For 10 crystals that contain germanium we tabulate the minimum optical phonon frequency, mean nearest-neighbour distance, formation energy and maximum zone-centre phonon frequency without LO shift. These are computed results, obtained with PET-OMat-S using UPET 0.3.1.

| crystal | structure | min. optical phonon at Γ (cm⁻¹) | mean nearest-neighbour distance (Å) | formation energy (eV/atom) | max. phonon at Γ, no LO shift (cm⁻¹) |
|---|---|---|---|---|---|
| Ge4SnTe4S | R3m | 31.27 | 2.82 | -0.1585 | 226 |
| Sc2Ge2Te4S | Cm | -109.81 | 2.75 | -0.7222 | 231 |
| Ge3SeS2 | I4/mmm | -128.70 | 2.70 | -0.1947 | 188 |
| ZrTi2Si2Ge | Cmmm | -63.51 | 2.62 | -0.5072 | 355 |
| Ta3SiGe4 | P-43m | -61.15 | 2.47 | 0.8626 | 306 |
| CdNi4Ge | P-6m2 | -67.19 | 2.44 | -0.0080 | 286 |
| CoPt5Si2Ge | Amm2 | 35.30 | 2.39 | -0.5035 | 409 |
| Si9Ge | Cm | 106.36 | 2.37 | 0.0051 | 499 |
| CoNiSiGe | Pmc2_1 | 127.79 | 2.31 | -0.3716 | 384 |
| SiGe5N8 | Pm | 113.33 | 1.82 | -0.2697 | 909 |

Sorting the crystals by formation energy does not bring any clear order to the mean nearest-neighbour distance. The formation energy ranges from -0.7222 eV/atom for Sc2Ge2Te4S up to 0.8626 eV/atom for Ta3SiGe4.

Imaginary frequencies are written as negative numbers in this table. Such a frequency indicates that the structure, as set up here, is not stable.